# Computed change in volume per atom, distance to the site's neighbours and maximum gap near the Fermi level for a set of point defects in crystals that contain sulfur

The table below lists the change in volume per atom, distance to the site's neighbours and maximum gap near the Fermi level of 8 point defects in crystals that contain sulfur, calculated with LDA in CP2K.

| crystal | crystal structure | defect | change in volume (%) | mean distance to neighbours (Å) | max. gap near the Fermi level (eV) |
|---|---|---|---|---|---|
| Ga4In4Se7S | P3m1 | 8.33% Zn | −1.349 | 2.412 | 0.285 |
| BiSBr | Pnma | Cl-doped, cell of 24 atoms | −0.659 | 2.900 | 1.674 |
| Mg3Pb4Se4S3 | R3m | 25% Sn | −0.659 | 2.922 | 0.205 |
| Mo2Se3S | P3m1 | As-doped, cell of 24 atoms | −0.326 | 2.510 | 0.291 |
| CdAg2SnSe2S2 | Fmm2 | 25% Zn | −0.268 | 2.392 | 0.493 |
| Zn3SeS2 | P3m1 | 12.5% N | −4.231 | 1.942 | 1.461 |
| ZnS | zinc blende | 3.7% Br | 1.937 | 2.581 | 1.962 |
| Zn8Se3S5 | P3m1 | 12.5% Cu | −1.506 | 2.318 | 0.681 |

The maximum gap near the Fermi level ranges from 0.205 eV for Mg3Pb4Se4S3 with 25% Sn to 1.962 eV for ZnS with 3.7% Br. Sorting by change in volume per atom does not bring the maximum gap near the Fermi level into any recognisable order. Averaged over the 3 crystals that contain zinc, the maximum gap near the Fermi level is 1.368 eV. The remaining crystals average 0.590 eV.